Table of density and volume per atom for crystals that contain calcium

Values of density and volume per atom for 8 crystals that contain calcium. They were calculated in UPET 0.3.1 with PET-OMAD-S. The column for mean atomic mass is not computed. It is taken from the chemical formula.

```
crystal    structure  mean atomic mass (u)  density (g/cm³)  volume per atom (Å³)
CaCu2O3         Pmmn                    36            4.928                12.083
CaW2O6         P-31m                    56            7.231                12.853
CaInSb           R3m                    92            5.027                30.459
SrCaZr2O6     P4/mmm                    41            4.852                13.899
CaGa4           Fmmm                    64            5.399                19.619
CaMgC4          Cmmm                    19            2.097                14.835
BaCaW2O8         I-4                    56            6.335                14.703
Ca6AsP2I3       C2/m                    63            3.623                28.950
```

The mean atomic mass follows the volume per atom in most cases. A larger volume per atom tends to mean a higher mean atomic mass. CaMgC4 goes against this: its volume per atom is larger than that of CaW2O6 (14.835 Å³ against 12.853 Å³), yet its mean atomic mass is lower (19 u against 56 u). Compare CaMgC4 with BaCaW2O8. Volume per atom: 14.835 Å³ and 14.703 Å³, nearly the same. Mean atomic mass: 19 u and 56 u, clearly different.